Table of minimum direct gaps, calculated with HSE06 in the unnamed plane-wave code, covering 12 crystals of space group P3m1 that contain selenium. All crystal structures had first been relaxed with r2SCAN. Mean atomic masses were taken from the formulae and are not outputs of the runs.

| crystal | minimum direct gap (eV) | mean atomic mass (u) |
|---|---|---|
| Cd3HgSe4 | 0.95 | 106.7 |
| Cd6Te3Se2S | 0.96 | 103.9 |
| GaAgSe2 | 1.05 | 83.9 |
| Zn2Cd2Te3Se | 1.07 | 102.2 |
| Zn3Hg3Se2S4 | 1.23 | 90.3 |
| Zn6Te3Se2S | 1.44 | 80.4 |
| ZnCd5Se6 | 1.54 | 91.8 |
| ZnCdSe2 | 1.68 | 83.9 |
| Cd6SeS5 | 1.77 | 76.1 |
| Zn3Cd3Se2S4 | 2.22 | 68.3 |
| Zn6SeS5 | 2.81 | 52.6 |
| Mg3Zn3Se2S4 | 2.87 | 46.3 |

In crystals whose minimum direct gap is larger, the mean atomic mass is mostly lower. Compare ZnCd5Se6 with GaAgSe2: ZnCd5Se6 has the larger minimum direct gap (1.54 eV against 1.05 eV) but the higher mean atomic mass (91.8 u against 83.9 u).

The largest minimum direct gap in the table is that of Mg3Zn3Se2S4 (2.87 eV), the smallest that of Cd3HgSe4 (0.95 eV). Split by whether they contain zinc: 8 crystals do, with a mean minimum direct gap of 1.86 eV, and the rest average 1.18 eV.